Table of volume per atom and Poisson's ratio for crystals that contain tantalum

The data cover 12 crystals that contain tantalum. Their volume per atom and Poisson's ratio were computed in SevenNet 0.13.0 at the SevenNet-l3i5 level.

| crystal | volume per atom (Å³) | Poisson's ratio |
|---|---|---|
| TaO2 (Pa-3) | 10.960 | 0.449 |
| Ta6HgSn (Pm-3) | 18.854 | 0.410 |
| TaNbAl2O8 (I-4) | 9.934 | 0.396 |
| Na2TaNbO6 (Pm) | 12.856 | 0.395 |
| TiTaCo6 (P-6m2) | 11.875 | 0.381 |
| ZrTa3Si8 (Amm2) | 15.478 | 0.343 |
| Ta2W2Si7Ge (Pm) | 14.326 | 0.320 |
| Y2TaNbO8 (P2) | 12.670 | 0.300 |
| LuTaO4 (Cmc2_1) | 13.400 | 0.298 |
| Mg4Ta2O9 (P321) | 11.505 | 0.290 |
| Sr3LiTaO6 (R-3c) | 14.533 | 0.280 |
| TiTaNbC3 (Pm) | 10.980 | 0.245 |

- The largest value of the Poisson's ratio is 0.449, for TaO2. The smallest is 0.245, for TiTaNbC3.
- In this table, the Poisson's ratio does not follow the volume per atom in any clear way.
- TaO2 and TiTaNbC3 have nearly the same volume per atom, at 10.960 Å³ and 10.980 Å³. Their values of the Poisson's ratio differ clearly, at 0.449 and 0.245.